## Calculated volume per atom, formation energy and density of crystals that contain tantalum

Using VASP with PBE, I obtained volume per atom, formation energy and density for 10 crystals that contain tantalum. These are listed in the table.

<table>
<tr><th>crystal</th><th>volume per atom (Å³)</th><th>formation energy (eV/atom)</th><th>density (g/cm³)</th></tr>
<tr><td>TaNbAs3P (Cm)</td><td>17.836</td><td>−0.5395</td><td>8.2</td></tr>
<tr><td>ScTaGe3Pb (C2)</td><td>19.229</td><td>−0.1009</td><td>9.4</td></tr>
<tr><td>Ti2TaSi4Ge2 (P2)</td><td>14.940</td><td>−0.4632</td><td>6.6</td></tr>
<tr><td>TaAl5 (P6_322)</td><td>16.324</td><td>−0.1650</td><td>5.4</td></tr>
<tr><td>TaO2 (I4_1/a)</td><td>11.908</td><td>−2.6117</td><td>9.9</td></tr>
<tr><td>Ta3NbV2N6 (P3)</td><td>10.921</td><td>−1.1117</td><td>10.4</td></tr>
<tr><td>ZrTaC2 (P-4m2)</td><td>15.229</td><td>−0.2485</td><td>8.1</td></tr>
<tr><td>Ta2Nb2WMoN6 (P-6)</td><td>11.363</td><td>−0.7939</td><td>11.1</td></tr>
<tr><td>Ta3Nb3Sb2 (R-3)</td><td>18.554</td><td>−0.1918</td><td>11.9</td></tr>
<tr><td>TiTaO4 (Pmn2_1)</td><td>11.471</td><td>−2.8569</td><td>7.1</td></tr>
</table>

Within this set, the formation energy does not follow the density in any recognizable manner. I find the highest density for Ta3Nb3Sb2 (11.9 g/cm³) and the lowest for TaAl5 (5.4 g/cm³).